We calculated net spin moments per atom for 6 crystals that contain ruthenium with LDA+U, running GPAW 26.7.0. The values follow. Before these calculations, all structures had been relaxed with PBEsol. The mean atomic mass column follows directly from each formula.

| crystal | structure | mean atomic mass (u) | net moment per atom (μB) |
|---|---|---|---|
| BaYCuRuO5 | P4mm | 52.32 | 0.0 |
| Ru3O4 | Fd-3m | 52.46 | 0.1 |
| CoRuBi2O6 | P4/mmm | 67.40 | 0.4 |
| FeRuBi2O6 | C2/m | 67.09 | 0.5 |
| FeRuBi2O6 | P4/mmm | 67.09 | 0.6 |
| InRuF4 | P-43m | 48.65 | 0.6 |

In these data, net spin moment per atom does not follow mean atomic mass in any clear way. The net spin moment per atom averages 0.5 μB among the 3 crystals that contain bismuth and 0.2 μB among the rest. These calculations do not show whether all of these crystals can be made, and some exist only on paper.